The following table presents calculated values of the minimum direct gap, effective electron mass and formation energy for 10 crystals that contain tin. The calculations were performed in SIESTA with LDA. Whereas the other quantities were calculated, the mean atomic mass is fixed by the chemical formula.

<table>
<tr><th>crystal</th><th>structure</th><th>minimum direct gap (eV)</th><th>electron mass (mₑ)</th><th>mean atomic mass (u)</th><th>formation energy (eV/atom)</th></tr>
<tr><td>Sr2HfSnO6</td><td>P4/m</td><td>3.885</td><td>0.45</td><td>56.84</td><td>-3.2659</td></tr>
<tr><td>SiGeSnO6</td><td>P2</td><td>2.912</td><td>0.49</td><td>35.05</td><td>-1.9905</td></tr>
<tr><td>TiSnPb2O6</td><td>I4mm</td><td>2.611</td><td>0.31</td><td>67.70</td><td>-2.2159</td></tr>
<tr><td>SrSnO3</td><td>cubic perovskite</td><td>1.989</td><td>0.19</td><td>50.87</td><td>-2.5674</td></tr>
<tr><td>CdGe2SnO7</td><td>C2</td><td>1.889</td><td>0.24</td><td>44.40</td><td>-1.7677</td></tr>
<tr><td>SnPbO2</td><td>P4mm</td><td>1.569</td><td>0.24</td><td>89.48</td><td>-1.4422</td></tr>
<tr><td>SiGe2SnO8</td><td>Cmm2</td><td>1.509</td><td>0.26</td><td>35.00</td><td>-2.1676</td></tr>
<tr><td>ZnSn3O4</td><td>R3m</td><td>1.425</td><td>0.68</td><td>60.69</td><td>-1.3705</td></tr>
<tr><td>MgGe2SnO4</td><td>I4mm</td><td>1.399</td><td>0.60</td><td>44.03</td><td>-1.7190</td></tr>
<tr><td>TiSnN2Cl2</td><td>Pmm2</td><td>1.371</td><td>0.68</td><td>44.25</td><td>-1.2105</td></tr>
</table>

The highest formation energy in the table belongs to TiSnN2Cl2, at -1.2105 eV/atom, while the lowest is that of Sr2HfSnO6, at -3.2659 eV/atom. The formation energy and the minimum direct gap tend to move in opposite directions: crystals with a higher formation energy mostly show a smaller minimum direct gap. Compared with SrSnO3, SiGeSnO6 has the higher formation energy (-1.9905 eV/atom against -2.5674 eV/atom) and nevertheless the larger minimum direct gap (2.912 eV against 1.989 eV), contrary to the tendency. Another case of this kind concerns CdGe2SnO7 and SiGe2SnO8. Of the two, CdGe2SnO7 has the higher formation energy, -1.7677 eV/atom as opposed to -2.1676 eV/atom, whereas its minimum direct gap is larger: 1.889 eV against 1.509 eV for SiGe2SnO8.